### Computed band gaps of crystals of space group P3m1

Calculated with PBE in GPAW, the band gaps of 13 crystals of space group P3m1 are collected in the table below. Before these calculations, all structures were relaxed with PBE+D3(BJ). The mean atomic mass is not a calculated result but follows from the formula.

```
crystal,mean atomic mass (u),band gap (eV)
MoSnTeO8,42.8,1.54
VW3Te2Se6,111.0,0.00
PtSnS4,73.7,0.71
Zr2SeS3,59.6,0.00
TaBi2Se3,139.3,0.00
W2SeS3,90.5,0.81
In4Se3S,91.0,0.45
Al4Se3S,47.1,1.14
GeSnAs2,85.3,0.00
YScO3,36.4,3.67
Ga4Se3S,68.5,0.99
Hf2Te2SeS,120.5,0.00
ZrHfSnTe6,128.2,0.00
```

Down the group, with all else equal, the band gap falls step by step: Al4Se3S 1.14 eV, Ga4Se3S 0.99 eV, In4Se3S 0.45 eV. Where the mean atomic mass is higher, the band gap tends to be smaller. W2SeS3 and Zr2SeS3 go against this tendency. The mean atomic mass of W2SeS3 is higher (90.5 u against 59.6 u), but its band gap is larger (0.81 eV against 0.00 eV).

Some of these crystals exist only on paper, and calculations like these cannot show whether all of them can be made.